Here the calculated volume per atom and degree of spin polarisation near the Fermi level are shown for 16 crystals that contain manganese. The values come from PBEsol calculations carried out in VASP.

| crystal | volume per atom (Å³) | degree of spin polarisation (%) |
|---|---|---|
| MnAu3 (Cu3Au type) | 16.483 | 46 |
| MnCoNi2 (R3m) | 11.028 | 43 |
| MnPtSb (half-Heusler) | 19.288 | 85 |
| Mn2FeCoGe2 (P-6m2) | 11.692 | 0 |
| NdMnO3 (cubic perovskite) | 10.868 | 86 |
| MnAl2Cu (P4/mmm) | 12.738 | 16 |
| MnNi2Ge (Heusler) | 11.682 | 26 |
| Mn4Co3Pt (P4/mmm) | 11.959 | 77 |
| LaEuMn2O6 (P4/mmm) | 11.117 | 81 |
| CaMnFeAs2 (I-4m2) | 16.673 | 42 |
| MnAg3 (Pmm2) | 16.134 | 41 |
| MnPd (R-3m) | 14.373 | 46 |
| Mn2AsN (P-6m2) | 10.293 | 6 |
| MnCoPt6 (P4/mmm) | 14.309 | 24 |
| Mn2Ni4PdPt (Pmm2) | 12.039 | 11 |
| Mn2NiSe2S (P3m1) | 15.973 | 25 |

In this table, the degree of spin polarisation near the Fermi level and the volume per atom show no clear relation to each other. At 19.288 Å³, the volume per atom of MnPtSb is the largest in this set, while Mn2AsN has the smallest volume per atom, 10.293 Å³. The crystals MnPtSb and NdMnO3 have nearly the same degree of spin polarisation near the Fermi level, 85 % and 86 %, but clearly different values of the volume per atom, 19.288 Å³ and 10.868 Å³.